### Point defects in crystals that contain potassium: calculated maximum shift of a host atom, outward shift of the neighbours and density of states near the Fermi level

The maximum shift of a host atom, outward shift of the neighbours and density of states near the Fermi level of 7 point defects in crystals that contain potassium were calculated with PBEsol in the unnamed code, and the results are collected in the following table.

```
crystal,crystal structure,defect,max. shift of a host atom (Å),mean outward shift of neighbours (Å),DOS within 0.4 eV of the Fermi level (states/eV per atom)
KNi2Se2,I4/mmm,"K vacancy, cell of 24 atoms",0.1,0.0,1.116
KFe2As2,I4/mmm,"K vacancy, cell of 24 atoms",0.1,0.0,0.811
K2RhF6,P-3m1,"K vacancy, cell of 26 atoms",0.2,0.1,0.535
KHg2,Imma,"Hg vacancy, cell of 23 atoms",0.1,0.0,0.448
K2Mg3Ga3,R3m,"Mg vacancy (next to 4 Ga and 4 K), cell of 31 atoms",0.6,-0.1,0.333
KLaTaFeO6,P4mm,"O vacancy (site 4 of 4), cell of 29 atoms",0.3,-0.2,0.273
K2AuBr4,P4/mmm,"Au-on-Br antisite, cell of 28 atoms",0.8,-0.4,0.171
```

Broadly speaking, the crystals with a larger outward shift of the neighbours are also those with a higher density of states near the Fermi level, though the link is a tendency rather than a rule. A case that runs against it is the K vacancy in K2RhF6, whose outward shift of the neighbours of 0.1 Å exceeds the 0.0 Å of the K vacancy in KNi2Se2, while its density of states near the Fermi level of 0.535 states/eV per atom is lower than the value for the K vacancy in KNi2Se2, 1.116 states/eV per atom. The outward shift of the neighbours ranges from -0.4 Å for the Au-on-Br antisite in K2AuBr4 up to 0.1 Å for the K vacancy in K2RhF6.